Take 19 point defects in crystals that contain nickel. Their outward shift of the neighbours, defect formation energy and maximum shift of a host atom were worked out with MACE-MPA-0 in MACE, and that is what the table shows.

| crystal | crystal structure | defect | mean outward shift of neighbours (Å) | defect formation energy (eV) | max. shift of a host atom (Å) |
|---|---|---|---|---|---|
| Be4NiSi | F-43m | Be-on-Si antisite, cell of 24 atoms | 0.0 | -0.915 | 0.03 |
| CoNi3Si8 | Pmmm | Co-on-Si antisite (next to 4 Ni), cell of 24 atoms | 0.2 | -0.255 | 0.29 |
| Al5Ni2Cu2Pt | P3m1 | Al-on-Cu antisite (next to 7 Al, 3 Cu and 1 Pt), cell of 30 atoms | 0.0 | -0.234 | 0.14 |
| Zn2Ni2SbAs | P4mm | Sb-on-As antisite, cell of 24 atoms | 0.1 | -0.107 | 0.14 |
| NiRuGe4 | R-3m | Ru-on-Ni antisite, cell of 24 atoms | 0.0 | 0.266 | 0.05 |
| InNi6As | P4/mmm | Ni vacancy (next to 4 As and 8 Ni), cell of 31 atoms | 0.0 | 0.450 | 0.06 |
| LuNiP | half-Heusler | Lu vacancy, cell of 23 atoms | -1.0 | 0.486 | 0.97 |
| Li2InNi | F-43m | Ni vacancy, cell of 31 atoms | 0.0 | 0.615 | 0.06 |
| FeNiN | P4/mmm | Ni vacancy, cell of 23 atoms | 0.0 | 0.676 | 0.04 |
| Ni3N | P6_322 | Ni vacancy, cell of 23 atoms | 0.0 | 0.744 | 0.07 |
| Fe2Co2NiPt | P4mm | Co vacancy (13-fold site), cell of 23 atoms | 0.0 | 1.175 | 0.08 |
| Al3Co2Ni | P-3m1 | Ni vacancy, cell of 35 atoms | -0.1 | 1.271 | 0.08 |
| Ni3S4 | Fd-3m | Ni-on-S antisite, cell of 28 atoms | 0.1 | 1.685 | 0.27 |
| Ti2NiPtSi2 | Pmn2_1 | Ni-on-Si antisite (next to 1 Ni, 3 Pt and 5 Ti), cell of 24 atoms | 0.0 | 1.702 | 0.12 |
| Ni3PtSi4 | Pm | Si-on-Ni antisite (site 2 of 3), cell of 32 atoms | 0.1 | 2.247 | 0.17 |
| TiNiGe | Pnma | Ti-on-Ge antisite, cell of 24 atoms | 0.0 | 2.445 | 0.14 |
| Co2NiS4 | spinel | Co vacancy, cell of 27 atoms | 0.1 | 2.547 | 0.07 |
| Al2CoNi | P4/mmm | Al vacancy, cell of 31 atoms | 0.0 | 2.745 | 0.06 |
| NiSi2 | fluorite | Si-on-Ni antisite, cell of 24 atoms | 0.1 | 3.472 | 0.07 |

If you run down the column, the Si-on-Ni antisite in NiSi2 has the highest defect formation energy at 3.472 eV, and the Be-on-Si antisite in Be4NiSi has the lowest at -0.915 eV. If you try to line up the outward shifts of the neighbours against the defect formation energies, no clear pattern comes out for these crystals.